### Results for crystals that contain carbon: density, formation energy and density of states near the Fermi level

The table lists the density, formation energy and density of states near the Fermi level of 9 crystals that contain carbon, as calculated with PBEsol in VASP.

```json
[
  {"crystal": "Ge7C", "structure": "P3m1", "density (g/cm³)": 5.403, "formation energy (eV/atom)": 0.34, "DOS within 0.2 eV of the Fermi level (states/eV per atom)": 0.1},
  {"crystal": "SrCd2CO", "structure": "P3m1", "density (g/cm³)": 6.511, "formation energy (eV/atom)": -0.27, "DOS within 0.2 eV of the Fermi level (states/eV per atom)": 0.2},
  {"crystal": "GeSn6C", "structure": "Pm", "density (g/cm³)": 5.971, "formation energy (eV/atom)": 0.39, "DOS within 0.2 eV of the Fermi level (states/eV per atom)": 0.2},
  {"crystal": "Si5GeC2", "structure": "Cm", "density (g/cm³)": 3.259, "formation energy (eV/atom)": 0.43, "DOS within 0.2 eV of the Fermi level (states/eV per atom)": 0.3},
  {"crystal": "Hf4In2CN", "structure": "P-3m1", "density (g/cm³)": 11.996, "formation energy (eV/atom)": -0.98, "DOS within 0.2 eV of the Fermi level (states/eV per atom)": 0.3},
  {"crystal": "Nb5C2N3", "structure": "R-3m", "density (g/cm³)": 8.213, "formation energy (eV/atom)": -1.00, "DOS within 0.2 eV of the Fermi level (states/eV per atom)": 0.4},
  {"crystal": "Ca3Hf3Si2C2", "structure": "P-4m2", "density (g/cm³)": 6.463, "formation energy (eV/atom)": -0.22, "DOS within 0.2 eV of the Fermi level (states/eV per atom)": 0.5},
  {"crystal": "ZrSi2SnC2", "structure": "P3m1", "density (g/cm³)": 5.162, "formation energy (eV/atom)": 0.29, "DOS within 0.2 eV of the Fermi level (states/eV per atom)": 0.6},
  {"crystal": "V2GeC", "structure": "P6_3/mmc", "density (g/cm³)": 6.706, "formation energy (eV/atom)": -0.58, "DOS within 0.2 eV of the Fermi level (states/eV per atom)": 0.7}
]
```

The density ranges from 3.259 g/cm³ for Si5GeC2 to 11.996 g/cm³ for Hf4In2CN. In general, the formation energy is lower where the density is higher. Not all crystals follow this pattern. For GeSn6C, the density is 5.971 g/cm³ and thus higher than the 5.162 g/cm³ of ZrSi2SnC2, while the formation energy of GeSn6C (0.39 eV/atom) is higher than that of ZrSi2SnC2 (0.29 eV/atom).